The table lists the ionisation energy and band gap of 6 films that contain oxygen, which we calculate with PBE+D2 in Quantum ESPRESSO. A relaxation with PBEsol precedes these calculations and fixes the structures.

| crystal | crystal structure | film | ionisation energy (eV) | band gap (eV) |
|---|---|---|---|---|
| ZrO2(100) | – | 8 Å, O at the surface | 7.296 | 3.6 |
| LiNbO3(0001) | R-3 | 18.9 Å | 6.716 | 4.0 |
| Zr3Se2O4(100) | – | 8 Å, Se at the surface | 5.661 | 0.7 |
| NaNO2(100) | Imm2 | 8.9 Å | 5.392 | 2.3 |
| NaLiAl2O4(010) | C2/m | 7.1 Å | 5.250 | 3.1 |
| MgO(001) | rock salt | 12.6 Å | 5.230 | 3.7 |

The band gap ranges from 0.7 eV for Zr3Se2O4(100) to 4.0 eV for LiNbO3(0001). The ionisation energy does not follow the band gap in any clear way here.